**Table of formation energy and maximum zone-centre phonon frequency without LO shift for crystals of three elements**

For 10 crystals of three elements, the formation energy and maximum zone-centre phonon frequency without LO shift were calculated with SCAN in VASP and collected in the table below.

| crystal | structure | formation energy (eV/atom) | max. phonon at Γ, no LO shift (cm⁻¹) |
|---|---|---|---|
| Pb2TeS | P4/mmm | -0.4302 | 89.5 |
| Al2PbTe4 | I422 | -0.4355 | 348.2 |
| Ge2SeS | Pmm2 | -0.1968 | 233.7 |
| BaZrO3 | cubic perovskite | -3.6945 | 518.7 |
| YScN2 | P4/mmm | -2.0452 | 541.0 |
| YPdBi | half-Heusler | -1.1311 | 164.0 |
| BaSnO3 | cubic perovskite | -2.5039 | 613.0 |
| TiCO4 | Cmmm | -1.1355 | 876.4 |
| HfSnO4 | Cmmm | -2.8793 | 792.9 |
| NaLi2As | Heusler | -0.7002 | 334.7 |

The highest maximum zone-centre phonon frequency without LO shift was calculated for TiCO4, at 876.4 cm⁻¹, and the lowest maximum zone-centre phonon frequency without LO shift for Pb2TeS, at 89.5 cm⁻¹. A higher formation energy mostly went together with a lower maximum zone-centre phonon frequency without LO shift. An exception was TiCO4: its formation energy of -1.1355 eV/atom was higher than the -3.6945 eV/atom of BaZrO3, yet its maximum zone-centre phonon frequency without LO shift, 876.4 cm⁻¹, was higher than that of BaZrO3, 518.7 cm⁻¹. The formation energy was almost equal for YPdBi (-1.1311 eV/atom) and TiCO4 (-1.1355 eV/atom), whereas the maximum zone-centre phonon frequency without LO shift was distinctly different (164.0 cm⁻¹ and 876.4 cm⁻¹).